Formation energy and density for a set of crystals of four elements

Calculations with PBE, performed in VASP, yield the formation energy and density of the 18 crystals of four elements listed below.

| crystal | structure | formation energy (eV/atom) | density (g/cm³) |
|---|---|---|---|
| AlInCu2O4 | Pnnm | -1.55 | 5.7 |
| SrTiRu2Si2 | P4mm | -0.49 | 5.4 |
| K2MnAgF6 | Fm-3m | -2.35 | 3.6 |
| In3B3Sb5As | P3m1 | 0.29 | 6.1 |
| Ti2VMoN4 | Cm | -1.19 | 6.5 |
| MgZn2SbP | P4mm | -0.08 | 4.6 |
| Mg3ZnGe4O12 | C2 | -2.00 | 4.5 |
| Ba3Ti2PbO9 | Amm2 | -2.63 | 6.7 |
| Al2GaInN4 | P1 | -0.75 | 5.0 |
| Sr2LaTaO6 | P4/mmm | -2.77 | 6.0 |
| Lu2BeP2S | P-6m2 | -0.98 | 5.3 |
| RbLaTi2O6 | P4/mmm | -3.02 | 5.6 |
| Ba2LaSbO6 | R-3 | -2.62 | 6.4 |
| Na2TaSbO6 | P2_1/c | -2.12 | 6.2 |
| HfCoNiSi2 | F222 | -0.74 | 8.7 |
| SrHfSb2S2 | P4mm | -0.98 | 6.4 |
| Sc2FeCoO6 | R3 | -2.25 | 4.9 |
| Li2ScInI6 | Fm-3m | -0.89 | 3.3 |

The formation energy gives no reliable indication of the density in this set. The formation energy hardly distinguishes Al2GaInN4 from HfCoNiSi2 (-0.75 eV/atom against -0.74 eV/atom). The density, however, is 5.0 g/cm³ for Al2GaInN4 and 8.7 g/cm³ for HfCoNiSi2. The highest density in the table belongs to HfCoNiSi2, with 8.7 g/cm³, and the lowest to Li2ScInI6, with 3.3 g/cm³.

With PBE, the calculated volumes tend to exceed the measured values slightly. The densities are correspondingly somewhat too low.